Here are 7 crystals that contain nitrogen with their band gaps, calculated with AM05 using Quantum ESPRESSO. The crystal structures were relaxed with LDA before these calculations. Only the mean atomic mass is not a result of the calculations, since it follows from the formula.

```
crystal            mean atomic mass (u)  band gap (eV)
RbKH4N2 (Pm)                      19.58            2.4
KTlH4N2 (Pm)                      34.44            0.8
MgMoN2 (P6_3/mmc)                 37.07            0.8
YSc2In2N5 (R3m)                   47.85            0.7
B6AsP2N3 (P31m)                   20.31            0.2
ZrN (NiAs type)                   52.62            0.0
VMoN2 (P6_3/mmc)                  43.73            0.0
```

Crystals with a larger band gap mostly have a lower mean atomic mass, though not in every case. Compare MgMoN2 with B6AsP2N3. The band gap of MgMoN2 is larger (0.8 eV against 0.2 eV), and still its mean atomic mass of 37.07 u is higher than that of B6AsP2N3, which is 20.31 u.